Crystals of space group Cm: Debye temperature and maximum zone-centre phonon frequency without LO shift

This table presents the Debye temperature and maximum zone-centre phonon frequency without LO shift of 8 crystals of space group Cm. The values were computed with GFN1-xTB using tblite 0.8.0. Mean atomic masses are fixed by the chemical formula and therefore require no calculation.

```
crystal     mean atomic mass (u)  elastic Debye temperature (K)  max. phonon at Γ, no LO shift (cm⁻¹)
Ga6SbAsP4                  61.58                          323.0                                   324
In5As4P                    90.48                          186.5                                   330
In6SbAsP4                  84.12                          214.7                                   339
Al3Ga4As7                  63.16                          294.9                                   340
Al5AsP4                    33.37                          448.6                                   401
Al7InAs3P5                 42.71                          369.2                                   412
Al6SbAsP4                  40.21                          390.1                                   418
GaB3P2N2                   24.01                          697.2                                   873
```

At the upper end of the range of Debye temperatures stands GaB3P2N2 with 697.2 K, and at the lower end In5As4P with 186.5 K. The ranking by mean atomic mass is the exact reverse of the ranking by Debye temperature. For the 3 crystals that contain indium, the Debye temperature averages 256.8 K. The other crystals have a mean value of 430.8 K. A steady decline in the Debye temperature is seen down the group in the series Al6SbAsP4 390.1 K, Ga6SbAsP4 323.0 K, In6SbAsP4 214.7 K.